**Crystals of space group Immm that contain palladium: band gap, lattice parameter b and lattice parameter a**

This table gathers calculated band gap, lattice parameter b and lattice parameter a for 6 crystals of space group Immm that contain palladium. The calculations were done in the unnamed code with PBE.

```
crystal	band gap (eV)	b (Å)	a (Å)
Ni5Pd2	0.000	3.550	2.633
Ni4PdSi10	0.000	5.590	3.879
Ba2PdO3	0.000	4.134	3.874
Li2PdSe2	0.340	4.905	3.756
Li2PdS2	0.604	4.651	3.573
Li2PdO2	1.169	3.791	3.026
```

The largest lattice parameter b belongs to Ni4PdSi10 (5.590 Å). The smallest lattice parameter b belongs to Ni5Pd2 (3.550 Å). Crystals with a larger lattice parameter a mostly have a larger lattice parameter b as well. Ba2PdO3 and Li2PdSe2 go against this. Although Ba2PdO3 has the larger lattice parameter a of the two, 3.874 Å against 3.756 Å, its lattice parameter b is smaller, 4.134 Å against 4.905 Å. The series Li2PdO2 3.791 Å, Li2PdS2 4.651 Å, Li2PdSe2 4.905 Å swaps one element for the next one down its group, and each step raises the lattice parameter b. With PBE, calculated band gaps tend to come out smaller than the measured values.